## Densities of states near the Fermi level across crystals that contain tantalum

I ran revPBE calculations in FLEUR MaX-R8.1 for 7 crystals that contain tantalum. The table gives their densities of states near the Fermi level. The crystal structures had been relaxed beforehand with PBE, a different method from the one used here. The mean atomic mass is not a result of the calculations. It follows from the formula.

| crystal | structure | DOS within 0.2 eV of the Fermi level (states/eV per atom) | mean atomic mass (u) |
|---|---|---|---|
| ScTaB4 | Pmmm | 0.11 | 44.9 |
| TaV4CN4 | P3m1 | 0.43 | 45.3 |
| TaSiC2 | P6_3mc | 0.34 | 58.3 |
| ZrTiTa2Si4 | Pmm2 | 0.53 | 76.7 |
| Ta3MoC4 | Pm-3m | 0.41 | 85.9 |
| TaCoRhIr | Pmmm | 0.62 | 133.8 |
| ZrTa2 | cubic Laves | 2.11 | 151.0 |

Crystals with a higher mean atomic mass mostly have a higher density of states near the Fermi level as well. It is a tendency, not a strict rule. TaSiC2 and TaV4CN4 go against this. TaSiC2 has the higher mean atomic mass, 58.3 u against 45.3 u. Yet its density of states near the Fermi level is lower, 0.34 states/eV per atom against 0.43 states/eV per atom. ZrTa2 has the highest density of states near the Fermi level in the table, at 2.11 states/eV per atom. ScTaB4 has the lowest, at 0.11 states/eV per atom.